### Net spin moments per atom of crystals that contain oxygen

Below are net spin moments per atom of 18 crystals that contain oxygen. None of the values is measured. They were computed in SIESTA with BLYP. The structures were relaxed beforehand with PBEsol. The formula determines the mean atomic mass. No calculation was involved.

```json
[
  {"crystal": "Ca2MgNiO6 (P4/mmm)", "mean atomic mass (u)": 26, "net moment per atom (μB)": 0.12},
  {"crystal": "NbRuO4 (Cmmm)", "mean atomic mass (u)": 43, "net moment per atom (μB)": 0.00},
  {"crystal": "TaRuPb2O6 (P4/mmm)", "mean atomic mass (u)": 79, "net moment per atom (μB)": 0.09},
  {"crystal": "TiNbO4 (I-4m2)", "mean atomic mass (u)": 34, "net moment per atom (μB)": 0.09},
  {"crystal": "LaScRuBiO6 (R3)", "mean atomic mass (u)": 59, "net moment per atom (μB)": 0.10},
  {"crystal": "TiNbV2O8 (Cmm2)", "mean atomic mass (u)": 31, "net moment per atom (μB)": 0.25},
  {"crystal": "YCrO3 (Pnma)", "mean atomic mass (u)": 38, "net moment per atom (μB)": 0.60},
  {"crystal": "BaYMn2O5 (P4/mmm)", "mean atomic mass (u)": 46, "net moment per atom (μB)": 0.86},
  {"crystal": "CrCuSO (Pm)", "mean atomic mass (u)": 41, "net moment per atom (μB)": 0.00},
  {"crystal": "CrPbO4 (Cmmm)", "mean atomic mass (u)": 54, "net moment per atom (μB)": 0.33},
  {"crystal": "SrCaRu2O6 (Fm-3m)", "mean atomic mass (u)": 43, "net moment per atom (μB)": 0.34},
  {"crystal": "NbVO4 (Cmmm)", "mean atomic mass (u)": 35, "net moment per atom (μB)": 0.30},
  {"crystal": "TiAlO3 (R3c)", "mean atomic mass (u)": 25, "net moment per atom (μB)": 0.20},
  {"crystal": "CrSnO4 (Cmmm)", "mean atomic mass (u)": 39, "net moment per atom (μB)": 0.33},
  {"crystal": "TiVO4 (R-3m)", "mean atomic mass (u)": 27, "net moment per atom (μB)": 0.17},
  {"crystal": "TiRuO4 (P2_1/c)", "mean atomic mass (u)": 35, "net moment per atom (μB)": 0.05},
  {"crystal": "TiV2MoO8 (P-1)", "mean atomic mass (u)": 31, "net moment per atom (μB)": 0.29},
  {"crystal": "TiTaO4 (R-3m)", "mean atomic mass (u)": 49, "net moment per atom (μB)": 0.16}
]
```

The net spin moment per atom and the mean atomic mass show no clear relation in this table.